We calculated the surface energy and mean nearest-neighbour distance of 9 films with (010) faces with PET-OMAD-S. The calculations were run in UPET, and the results are collected in the table below.

\begin{tabular}{lrrrr}
\hline
crystal & crystal structure & film & surface energy (J/m²) & mean nearest-neighbour distance (Å) \\
\hline
InSn(010) & C2/m & 8.4 Å & 0.48 & 3.15 \\
HgP4(010) & P2\_1/c & 13.0 Å & 0.61 & 2.26 \\
VWO4(010) & Cmmm & 10.1 Å & 1.09 & 1.90 \\
WP2(010) & Cmc2\_1 & 11.1 Å & 1.45 & 2.27 \\
ZrWSi2Ge2(010) & Amm2 & 9.5 Å & 1.53 & 2.63 \\
TiSi(010) & Pnma & 5.5 Å & 2.13 & 2.44 \\
ZrO2(010) & P2\_1/c & 7.8 Å & 2.45 & 2.02 \\
ZrTiC2(010) & Pmmn & 7.2 Å & 2.68 & 1.95 \\
RhIr3(010) & C2/m & 5.4 Å & 3.22 & 2.55 \\
\hline
\end{tabular}

For these crystals the mean nearest-neighbour distance and the surface energy appear unrelated, at least in any way that is clear from the table. The mean nearest-neighbour distance ranges from 1.90 Å for VWO4(010) to 3.15 Å for InSn(010).